Calculated formation energy and minimum optical phonon frequency for crystals that contain hafnium

The table lists the formation energy and minimum optical phonon frequency of 13 crystals that contain hafnium, calculated with SevenNet-0+D3(BJ) in SevenNet 0.13.0.

\begin{tabular}{lrrr}
\hline
crystal & structure & formation energy (eV/atom) & min. optical phonon at Γ (cm⁻¹) \\
\hline
HfO2 & I4\_1/amd & -3.614 & 105.91 \\
BaHf2PbO6 & Imm2 & -3.092 & -36.53 \\
HfTi2SiO8 & Immm & -3.081 & 97.97 \\
CaHf2PbO6 & P4/mmm & -3.005 & -194.63 \\
NaHf2BiO6 & P4/mmm & -2.694 & -161.90 \\
HfSi2GeO8 & Cmm2 & -2.604 & 91.84 \\
HfTiPb2O6 & P4/mmm & -2.508 & -196.58 \\
HfZn2O4 & spinel & -2.234 & 104.77 \\
ZrHfCl8 & P2 & -1.986 & 37.00 \\
Hf5SiN8 & F-43m & -1.659 & 68.32 \\
Mg4Hf2SiSnN8 & P1 & -1.165 & 101.77 \\
ZrHfTi2Se8 & Cmm2 & -1.096 & -29.02 \\
HfSn3SeS7 & P3m1 & -0.807 & 16.53 \\
\hline
\end{tabular}

The formation energy and the minimum optical phonon frequency show no clear relation in this table. Splitting the table, the 8 crystals that contain oxygen give a mean formation energy of -2.854 eV/atom and the others a mean of -1.343 eV/atom. For BaHf2PbO6 and HfTi2SiO8, the formation energy hardly differs (-3.092 eV/atom against -3.081 eV/atom), whereas the minimum optical phonon frequency differs markedly (-36.53 cm⁻¹ against 97.97 cm⁻¹). The table reports imaginary phonon frequencies as negative values. A structure with one or more of these is not stable in this form. Not every crystal here is known to be makeable. Some exist only on paper, and calculations of this kind do not settle the question.